## Computed mean nearest-neighbour distance and maximum atomic spin moment for a set of crystals of space group P-3m1

Calculated values (WC, SIESTA 5.4.2) of the mean nearest-neighbour distance and maximum atomic spin moment are tabulated for 8 crystals of space group P-3m1.

| crystal | mean nearest-neighbour distance (Å) | max. spin moment of an atom (μB) |
|---|---|---|
| ZrCrN2 | 2.15 | 2.260 |
| CoNi2 | 2.44 | 1.658 |
| CaMn2Bi2 | 2.90 | 4.285 |
| Mn4Sn2CN | 2.19 | 2.107 |
| MgNi2O3 | 2.09 | 1.576 |
| CoRu5 | 2.59 | 1.119 |
| Al2FeCo3 | 2.43 | 2.662 |
| Cr4Sn2CN | 2.20 | 1.113 |

Of all entries, the maximum atomic spin moment is largest for CaMn2Bi2, at 4.285 μB, and smallest for Cr4Sn2CN, at 1.113 μB. The mean nearest-neighbour distance does not follow the maximum atomic spin moment in any clear way here.